### Fermi velocity, density of states near the Fermi level, density and volume per atom in a set of crystals that contain tantalum

The table lists the Fermi velocity, density of states near the Fermi level, density and volume per atom of 9 crystals that contain tantalum. All values were calculated with PBEsol in the unnamed code.

```
crystal           mean Fermi velocity (×10⁵ m/s)  DOS within 0.2 eV of the Fermi level (states/eV per atom)  density (g/cm³)  volume per atom (Å³)
Ta2CuW (P4/mmm)                            3.194                                                       0.86           16.158                 15.65
TaAl2Ru (I-4m2)                            4.369                                                       0.45            9.325                 14.96
ZrTaW2 (P2/m)                              4.419                                                       1.08           15.427                 17.22
TaMoCN (P-6m2)                             4.980                                                       0.48           10.384                 12.11
TaNb (P4/nmm)                              5.229                                                       1.33           12.930                 17.58
TaSiB2 (R-3m)                              5.585                                                       0.51            8.716                 10.99
TaNb2Re (P2/m)                             5.798                                                       0.67           13.840                 16.59
HfTaSi2 (Pmmm)                             5.911                                                       0.50           10.681                 16.15
TaAl2Cu (P4/mmm)                           6.501                                                       0.26            8.516                 14.55
```

The volume per atom ranges from 10.99 Å³ for TaSiB2 to 17.58 Å³ for TaNb. As a rule, a larger volume per atom goes with a higher density of states near the Fermi level in this table. TaAl2Ru and TaSiB2 go against this tendency. The volume per atom of TaAl2Ru is larger, at 14.96 Å³ against 10.99 Å³. Yet its density of states near the Fermi level is lower, at 0.45 states/eV per atom against 0.51 states/eV per atom.